The table lists the volume per atom and density of 6 crystals that contain phosphorus, calculated with PBE+D4 in the unnamed code.

\begin{tabular}{lrrr}
\hline
crystal & structure & volume per atom (Å³) & density (g/cm³) \\
\hline
Al2PN & P3m1 & 13.5 & 3.039 \\
Ba2Al4AsP3 & P2\_1 & 23.9 & 3.822 \\
InP & wurtzite & 25.6 & 4.737 \\
Al2AsP & P-4m2 & 21.4 & 3.095 \\
Ga2AsP & P-4m2 & 21.3 & 4.777 \\
In2AsP & P-4m2 & 27.0 & 5.165 \\
\hline
\end{tabular}

Where the volume per atom is larger, the density is usually higher too. Compared with Ga2AsP, Ba2Al4AsP3 has a larger volume per atom (23.9 Å³ against 21.3 Å³) but a lower density (3.822 g/cm³ against 4.777 g/cm³), contrary to the trend. The density is obtained as mean atomic mass over volume per atom. For masses in u and volumes in Å³, the factor 1.6605 converts the result to g/cm³. Along the series Al2AsP 21.4 Å³, Ga2AsP 21.3 Å³, In2AsP 27.0 Å³, the volume per atom changes direction as the element moves down its group. The mean volume per atom is 19.6 Å³ among the 3 crystals that contain aluminium and 24.6 Å³ among the rest.